We report the maximum gap near the Fermi level and substitution energy of 10 lead-doped crystals, calculated at the PBEsol level with Quantum ESPRESSO.

| crystal | crystal structure | defect | max. gap near the Fermi level (eV) | substitution energy (eV) |
|---|---|---|---|---|
| Sc3InN4 | P4/mmm | Pb-doped, cell of 32 atoms | 0.30 | 2.3 |
| ScAlGaInO6 | R3 | Pb-doped, cell of 40 atoms | 1.61 | 2.5 |
| Ga3InN4 | P3m1 | Pb-doped, cell of 32 atoms | 0.32 | 3.6 |
| InGaZnO4 | R3m | Pb-doped, cell of 28 atoms | 0.53 | 3.9 |
| YGaN2 | P-4m2 | Pb-doped, cell of 32 atoms | 0.53 | 4.5 |
| ScAlGa2N4 | Pm | Pb-doped, cell of 32 atoms | 1.52 | 6.0 |
| Sc2AlN3 | Cmc2_1 | Pb-doped, cell of 36 atoms | 0.81 | 6.1 |
| Li2O | antifluorite | Pb-doped, cell of 24 atoms | 2.02 | 6.7 |
| Al7GaN8 | Cmmm | Pb-doped, cell of 32 atoms | 1.40 | 8.6 |
| LiAlO2 | R-3m | Pb-doped, −0.75% biaxial strain in the (0001) plane, cell of 28 atoms | 3.07 | 10.1 |

With 10.1 eV, the substitution energy of Pb-doped LiAlO2 is the highest in the set. At the other end, Pb-doped Sc3InN4 has 2.3 eV. The data show a tendency for maximum gap near the Fermi level to be larger where substitution energy is higher. Compared with Pb-doped ScAlGaInO6, Pb-doped YGaN2 has a higher substitution energy (4.5 eV versus 2.5 eV) and yet a smaller maximum gap near the Fermi level (0.53 eV versus 1.61 eV). A mean substitution energy of 3.1 eV is found for the 4 crystals that contain indium. The remaining crystals average 7.0 eV.

The defects considered are neutral. Their energies are given for atoms exchanged with the pure elements.